**Ionisation energy and effective hole mass of sheets that contain tin**

For 12 sheets that contain tin, the ionisation energy and effective hole mass were calculated with PBE+D3(BJ) using VASP 6.6.1, and the results are given below.

```
crystal	form	ionisation energy (eV)	hole mass (mₑ)
SnSe2	5 layers	5.81	1.111
SnS2	5 layers	6.58	1.880
SnO	single layer	5.40	1.013
Hf2SnS6	single layer	6.52	0.415
GeSn2Se6	2 layers	5.79	0.310
Hf2TiSnS8	single layer	6.34	0.372
GeSn3Se8	single layer	5.84	0.342
HgSnSe2	single layer	5.57	0.848
HfSn2Se6	single layer	5.81	0.276
ZrSn2S6	single layer	6.59	0.346
Hf2SnSe3S3	single layer	5.87	0.233
Pt3SnS8	single layer	6.11	0.651
```

The effective hole mass and the ionisation energy appear to be unrelated for the crystals listed here.